For 11 crystals of space group Cm, we report the band gaps as obtained from calculations with GLLB-SC, run in GPAW. The calculations start from crystal structures that had previously been relaxed with PBE. No calculation is needed for the mean atomic mass, which is obtained from the composition given by the formula.

| crystal | mean atomic mass (u) | band gap (eV) |
|---|---|---|
| Zn5Cd5Se8S2 | 79.2 | 1.50 |
| YGa2InO6 | 43.9 | 4.19 |
| YAl2N3 | 30.8 | 4.01 |
| ScGa3O6 | 35.0 | 4.86 |
| Cd5Te3Se2 | 110.3 | 1.02 |
| AlB2N3 | 15.1 | 5.25 |
| Cd5Te2Se2S | 100.7 | 1.05 |
| Ge5Te3SeS | 85.7 | 1.07 |
| ZnCdO2 | 52.4 | 1.30 |
| ZrHf2GeO8 | 54.1 | 4.64 |
| ZrHf2TiO8 | 52.0 | 3.90 |

The band gap is largest for AlB2N3, with 5.25 eV, and smallest for Cd5Te3Se2, with 1.02 eV. Across the table, crystals with a higher mean atomic mass tend to have a smaller band gap, although the trend is not strict. One departure from this trend is ZrHf2GeO8: its mean atomic mass of 54.1 u is higher than that of YAl2N3 (30.8 u), yet its band gap, 4.64 eV, is larger than the 4.01 eV of YAl2N3. The 4 crystals that contain selenium have a mean band gap of 1.16 eV, compared with 4.02 eV for the rest. With mean atomic masses of 52.4 u and 52.0 u, ZnCdO2 and ZrHf2TiO8 are almost alike in this respect, yet their band gaps differ clearly, at 1.30 eV and 3.90 eV.